# Calculated effective electron mass, effective hole mass and minimum direct gap of crystals that contain lead

Using SIESTA 5.4.2, the effective electron mass, effective hole mass and minimum direct gap were calculated at the PBE level for 10 crystals that contain lead, and the values are summarised in the following table. Unlike the other columns, the mean atomic mass is obtained from the formula rather than from the calculations.

```
crystal      structure  electron mass (mₑ)  hole mass (mₑ)  minimum direct gap (eV)  mean atomic mass (u)
LiPbBO4            I-4               0.662           2.739                      1.5                  41.3
ZrAl2PbO6          R32               1.387           1.353                      2.8                  44.8
ZrAl2PbO6        I-42m               0.963           0.808                      2.9                  44.8
HfAl2PbO6         Imm2               1.138           1.281                      3.4                  53.6
PbSe2O5         P2_1/c               1.644           1.502                      2.4                  55.6
PbAs2S4           Pnma               0.254           0.849                      0.9                  69.3
LaNbPb2O6         Pmm2               0.422           0.984                      2.1                  74.2
ZrHfPb2O6         P4mm               0.316           0.636                      2.6                  78.0
Hg2Pb2SeS3         R3m               0.222           0.673                      1.0                 123.8
ZnHg2Pb3Te6       P3m1               0.200           0.269                      0.5                 154.5
```

- The effective electron mass and the minimum direct gap broadly increase together across the table.
- PbSe2O5 and ZrAl2PbO6 (I-42m) depart from this pattern: with 1.644 mₑ against 0.963 mₑ, PbSe2O5 has the larger effective electron mass, yet its minimum direct gap of 2.4 eV is smaller than the 2.9 eV found for ZrAl2PbO6 (I-42m).
- The 7 crystals that contain oxygen have a mean minimum direct gap of 2.5 eV, compared with 0.8 eV for the remainder.
- HfAl2PbO6 shows the largest minimum direct gap (3.4 eV) and ZnHg2Pb3Te6 the smallest (0.5 eV).